Here you'll find 15 rhodium-doped crystals. For each, the change in volume per atom and distance to the site's neighbours were calculated with PBEsol in the unnamed code.

| crystal | crystal structure | defect | change in volume (%) | mean distance to neighbours (Å) |
|---|---|---|---|---|
| Cu | fcc | Rh-doped, cell of 27 atoms | 1.10 | 2.549 |
| TiCo | CsCl type | Rh-doped, cell of 32 atoms | 0.99 | 2.602 |
| Al2Fe | Fddd | Rh-doped, cell of 48 atoms | 0.78 | 2.610 |
| NiSi2 | fluorite | Rh-doped, cell of 48 atoms | -0.20 | 2.519 |
| BaSi2 | Pnma | Rh-doped, cell of 24 atoms | -0.53 | 2.461 |
| ZrO2 | P2_1/c | Rh-doped, cell of 24 atoms | -0.70 | 2.146 |
| MoN | P6_3/mmc | Rh-doped, cell of 32 atoms | 0.35 | 2.273 |
| Au5Sn | R32 | Rh-doped, cell of 24 atoms | -2.16 | 2.862 |
| Au | fcc | Rh-doped, cell of 27 atoms | -0.78 | 2.856 |
| HgTe | zinc blende | Rh-doped, cell of 32 atoms | -2.08 | 2.536 |
| Ag | fcc | Rh-doped, cell of 27 atoms | -0.80 | 2.837 |
| ZnS | wurtzite | Rh-doped, cell of 36 atoms | 0.13 | 2.337 |
| CuInS2 | I-42d | Rh-doped, cell of 32 atoms | -2.40 | 2.289 |
| InSb | zinc blende | Rh-doped, cell of 32 atoms | -2.42 | 2.531 |
| FeAs2 | Pnnm | Rh-doped, cell of 24 atoms | 1.95 | 2.436 |

Sorting by change in volume per atom doesn't bring the distance to the site's neighbours into any clear order here.